## Band gap, density and mean nearest-neighbour distance for a set of crystals that contain sodium

For 13 crystals that contain sodium, we calculated the band gap, density and mean nearest-neighbour distance with PBEsol as implemented in VASP. Whether all of these crystals can be made is not settled by such calculations. Some of them exist only on paper.

\begin{tabular}{lrrrr}
\hline
crystal & structure & band gap (eV) & density (g/cm³) & mean nearest-neighbour distance (Å) \\
\hline
NaCl & P6\_3/mmc & 4.7 & 1.804 & 2.728 \\
NaLi2Sb & Heusler & 0.7 & 3.389 & 2.933 \\
NaLiSc2Te4 & P4/mmm & 0.0 & 5.134 & 2.894 \\
NaLiGa2Te4 & I-4 & 1.6 & 4.452 & 2.691 \\
Na2PtH6 & Fm-3m & 3.3 & 4.332 & 1.848 \\
Na2In2SeS3 & Cm & 1.4 & 4.356 & 2.703 \\
Na3Hg & I4/mmm & 0.0 & 4.091 & 3.288 \\
Na2SiO3 & Cmc2\_1 & 3.9 & 2.616 & 1.851 \\
Na3SbAs2I2 & Fmm2 & 0.0 & 4.162 & 2.880 \\
NaLi5 & P-3m1 & 0.0 & 0.702 & 2.994 \\
NaNbSO2 & P4/mmm & 0.9 & 3.931 & 2.224 \\
NaLa3Au2O6 & C2/m & 2.7 & 6.720 & 2.123 \\
CsNaBeF4 & P6\_3 & 6.4 & 3.220 & 1.861 \\
\hline
\end{tabular}

Of all crystals listed, Na3Hg has the largest mean nearest-neighbour distance (3.288 Å), while Na2PtH6 has the smallest mean nearest-neighbour distance (1.848 Å). A larger band gap generally goes with a smaller mean nearest-neighbour distance, although not in every case.

The tendency does not hold for NaCl and NaNbSO2. Although NaCl has a larger band gap, 4.7 eV compared with 0.9 eV, its mean nearest-neighbour distance of 2.728 Å is larger than the 2.224 Å of NaNbSO2. The same kind of deviation occurs for NaLi2Sb and Na3SbAs2I2. NaLi2Sb shows the larger band gap of the two, 0.7 eV compared with 0.0 eV. Its mean nearest-neighbour distance is still larger than that of Na3SbAs2I2, 2.933 Å compared with 2.880 Å.